I ran PBEsol calculations in VASP for 11 crystals of the CsCl type, and the table gives their density and lattice parameter a. Unlike the other columns, the mean atomic mass follows from the formula alone and needs no calculation.

<table>
<tr><th>crystal</th><th>mean atomic mass (u)</th><th>density (g/cm³)</th><th>a (Å)</th></tr>
<tr><td>GaN</td><td>41.9</td><td>7.1</td><td>2.7010</td></tr>
<tr><td>AlIr</td><td>109.6</td><td>13.6</td><td>2.9908</td></tr>
<tr><td>KCl</td><td>37.3</td><td>2.4</td><td>3.7430</td></tr>
<tr><td>BaS</td><td>84.7</td><td>5.1</td><td>3.7986</td></tr>
<tr><td>LiW</td><td>95.4</td><td>12.4</td><td>2.9484</td></tr>
<tr><td>AlP</td><td>29.0</td><td>3.3</td><td>3.0914</td></tr>
<tr><td>KBr</td><td>59.5</td><td>3.2</td><td>3.9344</td></tr>
<tr><td>PbS</td><td>119.6</td><td>8.7</td><td>3.5804</td></tr>
<tr><td>KI</td><td>83.0</td><td>3.6</td><td>4.2308</td></tr>
<tr><td>LaO</td><td>77.5</td><td>8.6</td><td>3.1066</td></tr>
<tr><td>LiAg</td><td>57.4</td><td>6.4</td><td>3.1071</td></tr>
</table>

Of the crystals in the table, AlIr has the highest density, at 13.6 g/cm³, and KCl has the lowest density, at 2.4 g/cm³. The density and the mean atomic mass tend to move together in this set: crystals with a higher density usually have a higher mean atomic mass. The tendency does not hold for GaN and KI. With 7.1 g/cm³ against 3.6 g/cm³, GaN has the higher density, but its mean atomic mass, 41.9 u, is lower than that of KI, 83.0 u. The volume per atom of KI is 37.9 Å³, while that of GaN is 9.8 Å³. This difference is why KI is less dense despite its heavier atoms. I found a further exception in LaO and BaS. The density of LaO is higher (8.6 g/cm³ versus 5.1 g/cm³ for BaS), but its mean atomic mass is lower than that of BaS (77.5 u versus 84.7 u). Density is mean atomic mass over volume per atom, so BaS can be less dense than LaO while having heavier atoms. Its atoms take up more room, 27.4 Å³ against 15.0 Å³. For PbS the mean atomic mass is 119.6 u and for LaO it is 77.5 u, a clear difference, even though their density values, 8.7 g/cm³ and 8.6 g/cm³, are nearly the same. The 3 crystals that contain potassium have a mean density of 3.1 g/cm³, the others a mean of 8.2 g/cm³. Along KCl 2.4 g/cm³, KBr 3.2 g/cm³, KI 3.6 g/cm³, where one element moves down its group, the density rises step by step.